The density of states near the Fermi level, mean nearest-neighbour distance and band gap shown here for 14 sheets that contain tin were obtained by calculation, with r2SCAN+D3(BJ) as the method and VASP 6.6.1 as the program.

| crystal | form | DOS within 0.2 eV of the Fermi level (states/eV per atom) | mean nearest-neighbour distance (Å) | band gap (eV) |
|---|---|---|---|---|
| NbSnS4 | single layer | 0.445 | 2.50 | 0.000 |
| TaSnS4 | single layer | 0.419 | 2.49 | 0.000 |
| TaSnSeS3 | single layer | 0.387 | 2.49 | 0.000 |
| TaSnSe2S2 | single layer | 0.383 | 2.52 | 0.000 |
| SnTeS | parallel, Te over S | 0.292 | 2.73 | 0.000 |
| CuSnO2 | 3 layers | 0.235 | 2.00 | 0.000 |
| TiSnTe2Se2 | single layer | 0.189 | 2.67 | 0.000 |
| TiSnSe2S2 | 2 layers | 0.185 | 2.51 | 0.000 |
| TiSnSe3S | single layer | 0.174 | 2.53 | 0.000 |
| HfSnTe2Se2 | 2 layers | 0.173 | 2.73 | 0.000 |
| HfSnSe4 | 2 layers | 0.168 | 2.68 | 0.000 |
| ZrSnSe4 | 2 layers | 0.165 | 2.69 | 0.000 |
| HfSnTe2S2 | single layer | 0.132 | 2.66 | 0.000 |
| CdSnTeSe | 3 layers | 0.124 | 2.76 | 0.000 |

- As a rule, though not a strict one, the crystals with a higher density of states near the Fermi level are those with a smaller mean nearest-neighbour distance.
- SnTeS does not fit this tendency: its density of states near the Fermi level is higher than that of HfSnTe2S2 (0.292 states/eV per atom against 0.132 states/eV per atom), yet its mean nearest-neighbour distance is larger (2.73 Å against 2.66 Å).
- NbSnS4 and CuSnO2 also fail to follow the pattern. The values 0.445 states/eV per atom and 0.235 states/eV per atom give NbSnS4 the higher density of states near the Fermi level, but NbSnS4 reaches a mean nearest-neighbour distance of 2.50 Å, which is larger than the 2.00 Å of CuSnO2.